Calculated change in volume per atom, density of states near the Fermi level and distance to the site's neighbours of point defects in crystals that contain nitrogen

The table lists the change in volume per atom, density of states near the Fermi level and distance to the site's neighbours of 10 point defects in crystals that contain nitrogen, all calculated with r2SCAN in VASP.

| crystal | crystal structure | defect | change in volume (%) | DOS within 0.4 eV of the Fermi level (states/eV per atom) | mean distance to neighbours (Å) |
|---|---|---|---|---|---|
| Zr3N2 | R-3c | C-doped, cell of 30 atoms | 0.55 | 0.462 | 2.31 |
| W2MoN3 | P-6m2 | Ti-doped, cell of 24 atoms | -0.55 | 0.400 | 2.16 |
| ZrTi3N4 | Cmmm | 25% O | 1.19 | 0.372 | 2.27 |
| NbN | NiAs type | O-doped, cell of 36 atoms | 0.00 | 0.315 | 2.27 |
| HfTi3C2N2 | P4/mmm | Mo-doped, cell of 32 atoms | 0.04 | 0.314 | 2.23 |
| Hf2CN | Pm | 16.7% V | -3.55 | 0.301 | 2.25 |
| Zr3Hf2CN4 | R-3m | 16.7% Ta | -1.32 | 0.290 | 2.22 |
| ZrN | NiAs type | Bi-doped, cell of 36 atoms | 1.98 | 0.264 | 2.48 |
| HfTi3C3N | R3m | 16.7% Pb | 8.55 | 0.223 | 2.65 |
| Hf4C3N | Pm-3m | 6.25% Y | 1.54 | 0.165 | 2.39 |

In most cases, a larger distance to the site's neighbours went with a larger change in volume per atom. One counterexample was Hf2CN with 16.7% V, whose distance to the site's neighbours of 2.25 Å was larger than that of Ti-doped W2MoN3, at 2.16 Å. Its change in volume per atom, -3.55 %, was nevertheless smaller than the -0.55 % found for Ti-doped W2MoN3.